Below are the mean nearest-neighbour distance and maximum zone-centre phonon frequency without LO shift for 7 crystals that contain oxygen. I obtained every value from PBEsol calculations run in Quantum ESPRESSO 7.5.

| crystal | mean nearest-neighbour distance (Å) | max. phonon at Γ, no LO shift (cm⁻¹) |
|---|---|---|
| Ba2SnO4 (I4/mmm) | 2.2269 | 602.5 |
| Na6S5O (P3) | 2.2641 | 663.0 |
| YAlO3 (cubic perovskite) | 1.9919 | 794.5 |
| RbO (Immm) | 2.1399 | 839.4 |
| TaSbO5 (Amm2) | 1.9297 | 880.9 |
| ZnSO4 (I-4) | 1.5634 | 1085.5 |
| HgSO4 (F-43m) | 1.5935 | 1103.4 |

As far as I can see, the mean nearest-neighbour distance tends to run against the maximum zone-centre phonon frequency without LO shift: where the maximum zone-centre phonon frequency without LO shift is higher, the mean nearest-neighbour distance is usually smaller. I note an exception in Na6S5O compared with Ba2SnO4: its maximum zone-centre phonon frequency without LO shift is higher (663.0 cm⁻¹ versus 602.5 cm⁻¹), while its mean nearest-neighbour distance is larger (2.2641 Å versus 2.2269 Å).